Here we have 16 crystals of space group I-4m2, and for each one the table lists the mean nearest-neighbour distance and band gap, which we calculated with GFN1-xTB in tblite.

| crystal | mean nearest-neighbour distance (Å) | band gap (eV) |
|---|---|---|
| Si6SnC7 | 1.9379 | 1.8 |
| Ge4SnC5 | 1.9938 | 2.4 |
| B7P2N5 | 1.6663 | 2.6 |
| B7AsN6 | 1.6271 | 0.0 |
| B7Sb2N5 | 1.6878 | 0.0 |
| Si5Ge3C2 | 2.1940 | 0.0 |
| Si6GeC7 | 1.9424 | 2.0 |
| Si5Ge4C | 2.3318 | 0.2 |
| ZrSi6C7 | 1.9585 | 0.9 |
| B7As2N5 | 1.6904 | 2.2 |
| Si2C3 | 1.8526 | 1.8 |
| B7SbN6 | 1.6474 | 0.0 |
| Si6PbC7 | 1.9573 | 1.9 |
| NbSi4C5 | 1.9410 | 0.0 |
| Si4Ge2SnC3 | 2.0788 | 0.0 |
| B3AsN2 | 1.7113 | 3.2 |

Mean nearest-neighbour distance and band gap don't seem to be connected in any clear way for these crystals. Here's a series where only one element changes, moving down its group: Si6GeC7 2.0 eV, Si6SnC7 1.8 eV, Si6PbC7 1.9 eV. The band gap goes up at some steps and down at others.